This table holds the lattice parameter a and density of states near the Fermi level that I calculated for 9 crystals of space group I4/mmm that contain gold. The calculations were done with LDA in Quantum ESPRESSO 7.5. The column with the mean atomic mass comes from the formulas, not from the calculations.

```
crystal,mean atomic mass (u),a (Å),DOS within 0.2 eV of the Fermi level (states/eV per atom)
SrAu2Si2,107.5,4.350,0.30
Au,197.0,3.422,0.28
YAu2,160.9,3.643,0.35
HfAu2,190.8,3.492,0.47
Hf2Au,184.7,3.183,0.37
NbAu2,162.3,3.403,0.72
ZrAu2,161.7,3.513,0.53
TaAu2,191.6,3.391,0.68
ScAu2,146.3,3.473,0.35
```

- Of all the crystals, SrAu2Si2 has the largest lattice parameter a, at 4.350 Å, and Hf2Au has the smallest, at 3.183 Å.
- Crystals with a higher mean atomic mass mostly have a smaller lattice parameter a.
- Au and Hf2Au are an exception. Au has the higher mean atomic mass (197.0 u against 184.7 u). Yet its lattice parameter a is larger, at 3.422 Å against 3.183 Å.